The Debye temperature and mean nearest-neighbour distance of crystals that contain selenium

This table covers 13 crystals that contain selenium. The Debye temperature and mean nearest-neighbour distance shown for each were computed with PBE, and the runs were done in VASP 6.6.1.

```
crystal             elastic Debye temperature (K)  mean nearest-neighbour distance (Å)
NaBSe2 (Amm2)                               181.9                                2.196
Zn4TeSeO2 (P-42m)                           265.9                                2.210
TiPbSeO2 (P4/mmm)                           356.3                                2.297
Zn2Hg2SeS3 (Pmm2)                           217.2                                2.448
Zn2TeSe (P3m1)                              234.7                                2.536
Cd4TeSeS2 (P3m1)                            181.7                                2.633
Cd3TeSeS (P3m1)                             176.7                                2.659
InSe (Pnnm)                                 168.4                                2.675
Zn2Hg3Te4Se (Cm)                            160.6                                2.688
Mg2SnSe3 (P-3m1)                            298.3                                2.817
Mg3SnPb2Se6 (C2/m)                          247.0                                2.859
MgSn3Se4 (Pm-3m)                            252.3                                2.977
Ba4Se3O (Pm-3m)                             222.2                                3.237
```

Of all the crystals listed, TiPbSeO2 has the highest Debye temperature (356.3 K) and Zn2Hg3Te4Se the lowest (160.6 K). Sorting the crystals by mean nearest-neighbour distance does not put them in any recognizable order of Debye temperature.